## Computed Young's modulus, formation energy, elastic constant C44 and mean nearest-neighbour distance for a set of crystals that contain cadmium

The following table gives calculated values for the Young's modulus, formation energy, elastic constant C44 and mean nearest-neighbour distance of 12 crystals that contain cadmium. The calculations were carried out in SIESTA with PBE.

| crystal | structure | Young's modulus (GPa) | formation energy (eV/atom) | C44 (GPa) | mean nearest-neighbour distance (Å) |
|---|---|---|---|---|---|
| In2Cd | antifluorite | 15.90 | 0.048 | 5.4 | 3.0272 |
| CdPbAs2 | P-4m2 | 43.53 | 0.040 | 22.8 | 2.6949 |
| Ca4Li2CdHg | R-3m | 38.71 | −0.266 | 13.4 | 3.2568 |
| NaCdP | P6_3mc | 34.05 | −0.300 | 4.6 | 2.6587 |
| HgCdTe2 | R3m | 30.43 | −0.321 | 8.3 | 2.8738 |
| CdTe | zinc blende | 29.37 | −0.346 | 15.1 | 2.8700 |
| CdSnS2 | R-3m | 70.00 | −0.510 | 29.4 | 2.8193 |
| CdSn2S3 | P-3m1 | 74.12 | −0.580 | 35.7 | 2.8497 |
| BaCd3S4 | Pm-3m | 67.18 | −0.842 | 21.7 | 2.9093 |
| CdCuO2 | P-4m2 | 97.02 | −0.859 | 21.3 | 2.0475 |
| ZnCdO2 | R3m | 74.09 | −1.310 | 21.6 | 2.0484 |
| TaCd2BiO6 | R-3 | 161.38 | −1.839 | 60.7 | 2.0941 |

The table suggests a connection between Young's modulus and elastic constant C44. Crystals with a higher Young's modulus usually show a higher elastic constant C44 as well. Not every crystal fits this picture. For CdCuO2 the Young's modulus is 97.02 GPa, which is higher than the 43.53 GPa of CdPbAs2, but for CdPbAs2 the elastic constant C44 is 22.8 GPa, and that of CdCuO2, 21.3 GPa, is lower.